Calculated values only: band gaps of 10 crystals that contain oxygen, obtained with the unnamed plane-wave code at the B3LYP level. No calculation lies behind the mean atomic mass. It is fixed by the composition in the formula.

```
crystal	structure	band gap (eV)	mean atomic mass (u)
BeO	wurtzite	10.07	12.5
SiO2	P4_12_12	7.80	20.0
Na2O	antifluorite	3.81	20.7
ZnAl2O4	spinel	6.35	26.2
K2O	antifluorite	3.40	31.4
CdAl2O4	spinel	4.94	32.9
TeO2	P2_12_12_1	4.53	53.2
BaZrO3	cubic perovskite	5.11	55.3
BaSnO3	cubic perovskite	2.89	60.8
HfIn4SiO6	P312	0.90	63.5
```

A higher mean atomic mass tends to come with a smaller band gap in this set. Not every pair fits. BaZrO3 has 55.3 u for the mean atomic mass and Na2O has 20.7 u, but the band gap of BaZrO3 (5.11 eV) is larger than that of Na2O (3.81 eV). Between HfIn4SiO6 (0.90 eV) and BeO (10.07 eV) lies the whole spread of band gap in this table.